Calculations with the unnamed plane-wave code at the r2SCAN level supply the density and volume per atom of the 10 crystals with the fcc structure assembled in the table.

| crystal | density (g/cm³) | volume per atom (Å³) |
|---|---|---|
| Zn | 7.60 | 14.3 |
| Hg | 12.27 | 27.1 |
| Li | 0.55 | 21.0 |
| Cu | 9.22 | 11.4 |
| W | 18.87 | 16.2 |
| As | 6.51 | 19.1 |
| B | 3.08 | 5.8 |
| Mg | 1.78 | 22.7 |
| F | 3.43 | 9.2 |
| Ga | 6.50 | 17.8 |

The densities do not follow the volumes per atom in any recognisable way across these crystals. The density of a crystal is the mean atomic mass divided by the volume per atom. With the mass in u and the volume in Å³, multiplying by 1.6605 gives the density in g/cm³. Li has the lowest density in the table, 0.55 g/cm³, whereas that of W, 18.87 g/cm³, is the highest.